Listed here are 9 crystals of space group P4mm that contain iridium together with their lattice parameter a and density. The calculations used PBE as implemented in SIESTA. Unlike the other columns, the mean atomic mass needs no calculation beyond the formula.

```
crystal    a (Å)  density (g/cm³)  mean atomic mass (u)
NiCu2Ir     2.64            12.63                  94.5
NiAgIr2     2.74            15.84                 137.8
PtRhIr2     2.75            19.28                 170.6
TaAlCoIr    2.88            13.61                 114.8
Al3CoNiIr   2.94             8.61                  65.1
TiAlIrRu    3.08            10.68                  92.0
NiIrSi2     3.22             9.87                  76.8
NiIrSiGe    3.28            10.68                  87.9
Al9CuAgIr   3.97             5.39                  50.5
```

As a rule, the entries with a larger lattice parameter a are those with a lower mean atomic mass. PtRhIr2 and NiCu2Ir go against this: PtRhIr2 has the larger lattice parameter a of the two (2.75 Å against 2.64 Å), yet its mean atomic mass is higher, 170.6 u against 94.5 u. The lattice parameter a is largest for Al9CuAgIr and smallest for NiCu2Ir, at 3.97 Å and 2.64 Å respectively.

Volumes from PBE tend to be slightly larger than measured ones, which makes the densities slightly too low.